For 16 crystals that contain niobium, the density of states near the Fermi level and formation energy were calculated with PBEsol. The calculations were run in GPAW, and the results are collected in the table below. The mean atomic mass is determined by the formula and does not depend on the calculations.

| crystal | structure | DOS within 0.2 eV of the Fermi level (states/eV per atom) | formation energy (eV/atom) | mean atomic mass (u) |
|---|---|---|---|---|
| NbCrAlC | P-6m2 | 0.7 | -0.35 | 46 |
| Nb3Al5 | Pmmm | 0.5 | -0.31 | 52 |
| NbS2 | I4_1/amd | 0.4 | -0.97 | 52 |
| Nb2AlC | P6_3/mmc | 0.4 | -0.60 | 56 |
| TaNb4C5 | Amm2 | 0.8 | -0.23 | 61 |
| HfNb2CN2 | P-3m1 | 0.4 | -1.27 | 67 |
| Nb2GeC | P6_3/mmc | 0.4 | -0.65 | 68 |
| Nb2WCN2 | P3m1 | 0.2 | -0.92 | 68 |
| NbZn2Fe | P4/mmm | 0.5 | -0.01 | 70 |
| Li2NbSbSe6 | R-3 | 0.5 | -0.51 | 70 |
| TaNbMoP3 | Amm2 | 0.3 | -0.96 | 77 |
| TiNb3 | P2/m | 1.5 | 0.01 | 82 |
| TaNbSi2 | R-3m | 0.6 | -0.16 | 83 |
| ZrNbMo2 | P2/m | 1.1 | 0.03 | 94 |
| NbMo3 | P2/m | 0.5 | -0.08 | 95 |
| Ta3Nb3Ge2 | R32 | 1.2 | -0.27 | 121 |

The density of states near the Fermi level ranges from 0.2 states/eV per atom for Nb2WCN2 to 1.5 states/eV per atom for TiNb3. The table shows a tendency for the formation energy to grow as the density of states near the Fermi level grows. The tendency does not hold for Ta3Nb3Ge2 and NbZn2Fe: Ta3Nb3Ge2 has the higher density of states near the Fermi level, 1.2 states/eV per atom against 0.5 states/eV per atom, but a lower formation energy, -0.27 eV/atom against -0.01 eV/atom.